# Mean nearest-neighbour distance and density of crystals that contain sulfur

This table lists the mean nearest-neighbour distance and density of 19 crystals that contain sulfur. The values were calculated with r2SCAN+D3(BJ) in VASP 6.6.1.

```
crystal            mean nearest-neighbour distance (Å)  density (g/cm³)
Pt4Se7S (Pm)                                      2.47              9.1
WSeS (Cm)                                         2.44              8.5
W3Se2S4 (Cm)                                      2.43              8.2
Re2Mo2Se7S (Cm)                                   2.48              7.9
HgS (zinc blende)                                 2.56              7.5
Bi2S3 (C2/m)                                      2.61              6.6
BiS2 (CdI2 type)                                  2.78              6.4
RuS2 (Pa-3)                                       2.23              6.2
TiWTeS3 (P3m1)                                    2.47              6.2
ZrHfSe3S (C2/m)                                   2.63              6.1
TaMo3S8 (Imm2)                                    2.41              5.5
Ga3In5Se5S3 (Pm)                                  2.49              5.0
Ga8TeSe6S (Cm)                                    2.44              5.0
MgCd5Se3S3 (P3m1)                                 2.55              4.8
HfSn3S8 (C2/m)                                    2.55              4.8
ZrSeS (R3m)                                       2.62              4.7
Zr3SiS8 (P-3m1)                                   2.43              3.6
SiSeS (Ima2)                                      2.18              2.9
BPS4 (I222)                                       1.95              2.2
```

The highest density in the table belongs to Pt4Se7S (9.1 g/cm³). The lowest density belongs to BPS4 (2.2 g/cm³). I could not find a clear trend between the mean nearest-neighbour distance and the density in this table. I split the table into two groups. The 3 crystals that contain tungsten have a mean density of 7.6 g/cm³. For the rest, the mean is 5.5 g/cm³. Compare W3Se2S4 and Ga8TeSe6S. Their mean nearest-neighbour distance is almost the same, 2.43 Å and 2.44 Å. Their density is not, with 8.2 g/cm³ for W3Se2S4 and 5.0 g/cm³ for Ga8TeSe6S.